### Table: effective hole mass, volume per atom, minimum direct gap and density of crystals that contain sulfur

Below: effective hole mass, volume per atom, minimum direct gap and density for 13 crystals that contain sulfur, as calculated with PBE+D3 in GPAW 26.7.0.

| crystal | structure | hole mass (mₑ) | volume per atom (Å³) | minimum direct gap (eV) | density (g/cm³) |
|---|---|---|---|---|---|
| Li2S | antifluorite | 0.711 | 14.86 | 4.443 | 1.712 |
| Al4Se3S | P3m1 | 0.501 | 24.33 | 2.120 | 3.215 |
| GaS | P6_3/mmc | 0.413 | 22.17 | 1.511 | 3.811 |
| Ca2CdHgS4 | P3m1 | 0.390 | 28.16 | 0.993 | 3.843 |
| AlInS3 | R32 | 0.677 | 19.73 | 1.650 | 4.006 |
| GaInSeS | P-6m2 | 0.256 | 25.81 | 0.538 | 4.753 |
| GaInSeS | R3m | 0.247 | 25.76 | 0.712 | 4.764 |
| Be2CdHgS4 | P3m1 | 0.571 | 19.40 | 1.186 | 4.914 |
| Zn3CdSe2S2 | P3m1 | 0.353 | 22.33 | 0.807 | 4.932 |
| Ga4Te3S | P3m1 | 0.354 | 28.75 | 0.555 | 5.008 |
| Zn2TeS | R3m | 0.210 | 23.72 | 0.361 | 5.082 |
| SnSeS | P3m1 | 0.658 | 24.85 | 1.310 | 5.116 |
| Zn2CdHgS4 | P3m1 | 0.355 | 22.33 | 0.788 | 5.317 |

The largest effective hole mass in the table was found for Li2S, at 0.711 mₑ. The smallest effective hole mass was that of Zn2TeS, at 0.210 mₑ. A larger minimum direct gap tended to go with a larger effective hole mass in this table. Against this tendency, the effective hole mass of Al4Se3S (0.501 mₑ) was smaller than that of SnSeS (0.658 mₑ), even though Al4Se3S had the larger minimum direct gap (2.120 eV against 1.310 eV). Mean effective hole mass: 0.318 mₑ for the 4 crystals that contain gallium, 0.492 mₑ for the others.

The calculations left open whether each of these crystals can be made. Some were only ever described on paper.